Table of density of states near the Fermi level, band gap, mean nearest-neighbour distance and density for crystals of space group I4mm

We have now calculated the density of states near the Fermi level, band gap, mean nearest-neighbour distance and density for 6 crystals of space group I4mm, using rSCAN in VASP, and the results are collected in the table.

```
crystal    DOS within 0.2 eV of the Fermi level (states/eV per atom)  band gap (eV)  mean nearest-neighbour distance (Å)  density (g/cm³)
LaFeGe3                                                          0.5           0.00                                 2.46              7.3
W2MoSi5Ge                                                        0.1           0.00                                 2.59              9.1
LaIrGe3                                                          0.3           0.00                                 2.59              9.1
WSiGe                                                            0.1           0.00                                 2.62             11.1
NbW2Si5Ge                                                        0.2           0.00                                 2.61              8.8
HfWSi                                                            0.4           0.00                                 2.69             13.0
```

Where the mean nearest-neighbour distance is larger, the density is usually higher too. A case that breaks the pattern is NbW2Si5Ge next to W2MoSi5Ge. Its mean nearest-neighbour distance is larger, 2.61 Å compared with 2.59 Å, and still its density is lower, 8.8 g/cm³ compared with 9.1 g/cm³. Of the crystals in the table, HfWSi has the highest density, at 13.0 g/cm³, and LaFeGe3 the lowest, at 7.3 g/cm³.